We calculated the density, density of states near the Fermi level, Fermi velocity and formation energy of 7 crystals of space group R-3m with PBE in VASP. The results are collected in the table below.

```
crystal	density (g/cm³)	DOS within 0.2 eV of the Fermi level (states/eV per atom)	mean Fermi velocity (×10⁵ m/s)	formation energy (eV/atom)
AlInP2	4.515	0.493	5.6	-0.15
Y2C	4.561	0.915	2.2	-0.35
InPbTe2	7.221	0.515	6.0	-0.32
GaCd3	7.632	0.365	9.3	0.03
InNi	8.640	0.529	5.8	0.09
InTl	9.048	0.508	11.3	0.02
NbMo	9.053	0.897	5.7	0.26
```

When the crystals are compared by density, those with a higher density mostly also have a higher formation energy. The tendency does not hold for Y2C and AlInP2. For Y2C, the density is 4.561 g/cm³ and the formation energy is −0.35 eV/atom. For AlInP2, they are 4.515 g/cm³ and −0.15 eV/atom. So Y2C has the higher density but the lower formation energy. NbMo has the highest formation energy, 0.26 eV/atom. Y2C has the lowest, −0.35 eV/atom.

Densities from PBE are usually slightly lower than measured, because the calculated volumes are slightly larger.